We calculated the mean nearest-neighbour distance and formation energy of 12 crystals that contain indium. The method was PBEsol, and the program was VASP 6.6.1. The results are in the table.

```
crystal           mean nearest-neighbour distance (Å)  formation energy (eV/atom)
ScIn3N4 (P3m1)                                  2.131                     -0.4587
AlIn3As4 (Cm)                                   2.544                     -0.2401
Ga3In2SbAs4 (Cm)                                2.504                     -0.2140
In2AsP (I-42d)                                  2.571                     -0.1975
Ga5InSb3P3 (Pm)                                 2.444                     -0.1907
GaIn6SbAs6 (R3m)                                2.611                     -0.1881
AlIn5PN5 (P3m1)                                 2.123                     -0.1416
Ga4InSb5 (I-4m2)                                2.671                     -0.0990
GaInAs2 (Imma)                                  2.703                     -0.0289
RbIn (Fd-3m)                                    3.530                     -0.0156
In5TlBi6 (P-4m2)                                3.141                     -0.0081
TiVIn3Cu3 (P4mm)                                2.630                      0.0651
```

The formation energy ranged from -0.4587 eV/atom for ScIn3N4 to 0.0651 eV/atom for TiVIn3Cu3. A larger mean nearest-neighbour distance generally went with a higher formation energy. This was a tendency, not a strict rule. AlIn3As4 went against this. Its mean nearest-neighbour distance was larger than that of AlIn5PN5 (2.544 Å against 2.123 Å). Yet its formation energy was lower: -0.2401 eV/atom against -0.1416 eV/atom. A similar mean nearest-neighbour distance did not mean a similar formation energy. ScIn3N4 and AlIn5PN5 had mean nearest-neighbour distance values of 2.131 Å and 2.123 Å, but formation energy values of -0.4587 eV/atom and -0.1416 eV/atom.